Calculations with the unnamed plane-wave code at the r2SCAN+D3(BJ)-ATM level have now been completed for 9 single layers, and the table gives their band gap, electron affinity and in-plane Young's modulus.

| crystal | band gap (eV) | electron affinity (eV) | in-plane Young's modulus (N/m) |
|---|---|---|---|
| BN | 5.2 | 0.81 | 291 |
| AlHO2 | 5.1 | 0.86 | 189 |
| AlHSO | 4.1 | 1.82 | 158 |
| AlN | 3.5 | 2.08 | 122 |
| AlHS2 | 2.4 | 3.22 | 87 |
| SnS2 | 2.0 | 5.14 | 76 |
| SnSe2 | 1.1 | 5.21 | 66 |
| HfTeSe | 0.2 | 4.72 | 62 |
| HfTeS | 0.2 | 4.59 | 67 |

Looking across the table, in-plane Young's modulus tends to fall as electron affinity rises, although the trend is not strict. For SnS2 and HfTeSe, things go the other way: SnS2 leads in electron affinity with 5.14 eV against 4.72 eV, but its in-plane Young's modulus is higher, at 76 N/m compared with 62 N/m. For the rest of the table the mean electron affinity is 4.09 eV, whereas the 4 crystals that contain aluminium average 2.00 eV.